**Calculated density, volume per atom and minimum direct gap of crystals of space group Pmm2**

CP2K 2026.2 was used with LDA to calculate the density, volume per atom and minimum direct gap of the 12 crystals of space group Pmm2 tabulated below.

| crystal | density (g/cm³) | volume per atom (Å³) | minimum direct gap (eV) |
|---|---|---|---|
| AlB7N8 | 2.4 | 9.4 | 2.68 |
| Al3InN4 | 4.6 | 11.3 | 2.27 |
| BC2N | 3.5 | 5.7 | 2.09 |
| Mg4Te3Se | 3.7 | 31.2 | 1.90 |
| Al3GaAs3P | 3.9 | 21.7 | 1.44 |
| Al3InP4 | 3.1 | 21.1 | 1.41 |
| GaB3As2N2 | 4.4 | 13.2 | 1.12 |
| Al4BiSb3 | 4.9 | 28.9 | 1.10 |
| Zn6Te2SeS3 | 5.2 | 21.9 | 1.07 |
| Al2GaBAs4 | 4.5 | 19.9 | 0.70 |
| SiGe7 | 5.2 | 21.5 | 0.62 |
| GaB5As6 | 5.5 | 14.5 | 0.35 |

The largest minimum direct gap in the table belongs to AlB7N8 (2.68 eV), and the smallest to GaB5As6 (0.35 eV). As a rule, though not without exception, a higher density is accompanied by a smaller minimum direct gap in this set.

One counter-example is Al3InN4, whose density of 4.6 g/cm³ is higher than the 3.1 g/cm³ of Al3InP4. Even so, its minimum direct gap is larger, at 2.27 eV compared with 1.41 eV. Likewise, Al4BiSb3 has a higher density than Al2GaBAs4 (4.9 g/cm³ versus 4.5 g/cm³), whilst its minimum direct gap is larger (1.10 eV versus 0.70 eV). Taking only the 4 crystals that contain nitrogen, the mean minimum direct gap comes to 2.04 eV. The other crystals give a mean of 1.07 eV.